Crystals that contain oxygen: minimum direct gaps

For 9 crystals that contain oxygen, the minimum direct gaps were calculated with LDA, using FLEUR. The results are given in the following table. The crystal structures had been relaxed beforehand with a different method, rev-vdW-DF2. The column for mean atomic mass is obtained from the formula of each crystal and not from the calculations.

<table>
<tr><th>crystal</th><th>structure</th><th>minimum direct gap (eV)</th><th>mean atomic mass (u)</th></tr>
<tr><td>SrSnO2</td><td>P2_1/m</td><td>1.767</td><td>59.58</td></tr>
<tr><td>CdSnO2</td><td>Cm</td><td>1.448</td><td>65.78</td></tr>
<tr><td>BiIO</td><td>P4/nmm</td><td>1.697</td><td>117.29</td></tr>
<tr><td>PbO</td><td>P4/nmm</td><td>2.130</td><td>111.60</td></tr>
<tr><td>SnO</td><td>P4/nmm</td><td>1.990</td><td>67.35</td></tr>
<tr><td>CdSnO2</td><td>P4/nmm</td><td>1.310</td><td>65.78</td></tr>
<tr><td>SnPb3O4</td><td>I4mm</td><td>1.823</td><td>100.54</td></tr>
<tr><td>HfSnO3</td><td>R-3</td><td>3.194</td><td>69.04</td></tr>
<tr><td>Sn2OF2</td><td>C2/m</td><td>2.492</td><td>58.28</td></tr>
</table>

In this table the minimum direct gap and the mean atomic mass show no clear relation. The largest minimum direct gap in the table is that of HfSnO3, at 3.194 eV, and the smallest is that of CdSnO2 (P4/nmm), at 1.310 eV.